## Crystals that contain ruthenium: elastic constant C11, formation energy and Young's modulus

Below are the elastic constant C11, formation energy and Young's modulus of 14 crystals that contain ruthenium, each calculated with SevenNet-l3i5 using SevenNet 0.13.0.

```
crystal              C11 (GPa)  formation energy (eV/atom)  Young's modulus (GPa)
La2AlRuO6 (R-3)         261.10                      -2.684                    120
TiAlRu2 (Heusler)       267.82                      -0.785                    132
Al4CoNiRu2 (I4/mmm)     282.66                      -0.670                    168
Ti2MnRu (P4/mmm)        236.34                      -0.562                     89
Al5Cu3Ru2 (P4/mmm)      190.91                      -0.468                    115
Co2NiRuSi8 (P4/mmm)     196.25                      -0.440                     73
ZnCoRuSi (F-43m)        262.61                      -0.313                     91
Cr6PdRuN2 (P4/mmm)      431.39                      -0.282                    185
NiRuGe4 (R-3m)          144.03                      -0.202                     22
Al3Cu3Ru2 (P-6m2)       175.88                      -0.163                     55
Zn3Ru2 (P4_132)         152.33                      -0.092                     68
Fe7Ru (Im-3m)           163.64                       0.037                    151
Co5CuRu (P-6m2)         301.81                       0.063                    191
Ni4Ru5 (I4/mmm)         381.23                       0.118                    204
```

Across this table, knowing the Young's modulus says little about the formation energy. The 5 crystals that contain aluminium have a mean formation energy of -0.954 eV/atom. The others average -0.186 eV/atom.